A table of minimum direct gap and lattice parameter a for crystals of space group Cmmm

This table gives calculated minimum direct gap and lattice parameter a for 7 crystals of space group Cmmm. The calculations used PBE+U and were run in SIESTA. The mean atomic mass comes straight from the formula, not from the calculations.

| crystal | minimum direct gap (eV) | a (Å) | mean atomic mass (u) |
|---|---|---|---|
| BaSrHf2O6 | 3.759 | 8.305 | 67.8 |
| ZrHfO4 | 3.478 | 6.900 | 55.6 |
| SiGeO4 | 2.201 | 6.144 | 27.5 |
| TiSiO4 | 1.397 | 6.277 | 23.3 |
| ZrSiO4 | 1.307 | 6.414 | 30.6 |
| HfGeO4 | 1.210 | 6.588 | 52.5 |
| ZrGeO4 | 1.034 | 6.620 | 38.0 |

Of all entries, BaSrHf2O6 has the largest lattice parameter a (8.305 Å) and SiGeO4 the smallest lattice parameter a (6.144 Å). Ordering the crystals by rising lattice parameter a puts them roughly in order of rising mean atomic mass too. TiSiO4 and SiGeO4 run the other way. The lattice parameter a of TiSiO4, at 6.277 Å, is larger than the 6.144 Å of SiGeO4, yet the mean atomic mass of TiSiO4 is lower, at 23.3 u against 27.5 u. Averaged over the 3 crystals that contain hafnium, the lattice parameter a is 7.264 Å. For the others it is 6.364 Å.